Table of band gap, volume per atom and maximum atomic spin moment for crystals with the spinel structure

This table contains calculated values of band gap, volume per atom and maximum atomic spin moment for 10 crystals with the spinel structure. The calculations used r2SCAN and were carried out in VASP 6.6.1.

\begin{tabular}{lrrr}
\hline
crystal & band gap (eV) & volume per atom (Å³) & max. spin moment of an atom (μB) \\
\hline
Cr2CdS4 & 1.285 & 19.423 & 3.1 \\
LiV2O4 & 0.000 & 9.965 & 1.4 \\
MnRh2O4 & 1.151 & 11.438 & 4.4 \\
Co2GeO4 & 0.000 & 10.110 & 2.7 \\
FeRh2O4 & 0.000 & 11.134 & 3.6 \\
MnNi2O4 & 0.000 & 9.957 & 3.7 \\
MgTi2O4 & 0.000 & 10.820 & 0.8 \\
Cr2CdSe4 & 0.784 & 22.557 & 3.2 \\
LiCu2F4 & 0.000 & 11.272 & 0.4 \\
Cr2CuS4 & 0.000 & 16.980 & 3.0 \\
\hline
\end{tabular}

Crystals with a larger volume per atom mostly have a larger band gap as well. Cr2CdSe4 and Cr2CdS4 deviate from this tendency. Cr2CdSe4 has the larger volume per atom of the two (22.557 Å³ against 19.423 Å³), yet its band gap is smaller than that of Cr2CdS4 (0.784 eV against 1.285 eV). The 3 crystals that contain chromium have a mean volume per atom of 19.653 Å³. The others have a mean of 10.671 Å³. A close match in volume per atom between MnRh2O4 and LiCu2F4 (11.438 Å³, 11.272 Å³) is accompanied by a clear difference in band gap (1.151 eV, 0.000 eV).